We calculated elastic constant C11, Fermi velocity and density of states near the Fermi level for 7 crystals with the Heusler structure. The method was rev-vdW-DF2. The program was CP2K 2026.2. The results are listed below.

```json
[
  {"crystal": "Sc2ZnPd", "C11 (GPa)": 136.31, "mean Fermi velocity (×10⁵ m/s)": 4.45, "DOS within 0.2 eV of the Fermi level (states/eV per atom)": 0.6},
  {"crystal": "LiIn2Ir", "C11 (GPa)": 125.16, "mean Fermi velocity (×10⁵ m/s)": 8.72, "DOS within 0.2 eV of the Fermi level (states/eV per atom)": 0.4},
  {"crystal": "LiPd2Sb", "C11 (GPa)": 113.92, "mean Fermi velocity (×10⁵ m/s)": 7.41, "DOS within 0.2 eV of the Fermi level (states/eV per atom)": 0.4},
  {"crystal": "LiIn2Rh", "C11 (GPa)": 110.85, "mean Fermi velocity (×10⁵ m/s)": 8.51, "DOS within 0.2 eV of the Fermi level (states/eV per atom)": 0.4},
  {"crystal": "LiPd2Sn", "C11 (GPa)": 106.85, "mean Fermi velocity (×10⁵ m/s)": 8.28, "DOS within 0.2 eV of the Fermi level (states/eV per atom)": 0.4},
  {"crystal": "Mg2ZnAg", "C11 (GPa)": 66.28, "mean Fermi velocity (×10⁵ m/s)": 12.89, "DOS within 0.2 eV of the Fermi level (states/eV per atom)": 0.3},
  {"crystal": "ZnIn2Ag", "C11 (GPa)": 43.83, "mean Fermi velocity (×10⁵ m/s)": 13.98, "DOS within 0.2 eV of the Fermi level (states/eV per atom)": 0.4}
]
```

The Fermi velocities mostly run against the elastic constants C11. A crystal with a higher elastic constant C11 usually has a lower Fermi velocity. Compare LiIn2Ir with LiPd2Sn. The elastic constant C11 of LiIn2Ir, 125.16 GPa, is higher than the 106.85 GPa of LiPd2Sn. The Fermi velocity of LiIn2Ir, 8.72 ×10⁵ m/s, is higher than the 8.28 ×10⁵ m/s of LiPd2Sn. This goes against the tendency. The elastic constant C11 ranges from 43.83 GPa for ZnIn2Ag to 136.31 GPa for Sc2ZnPd.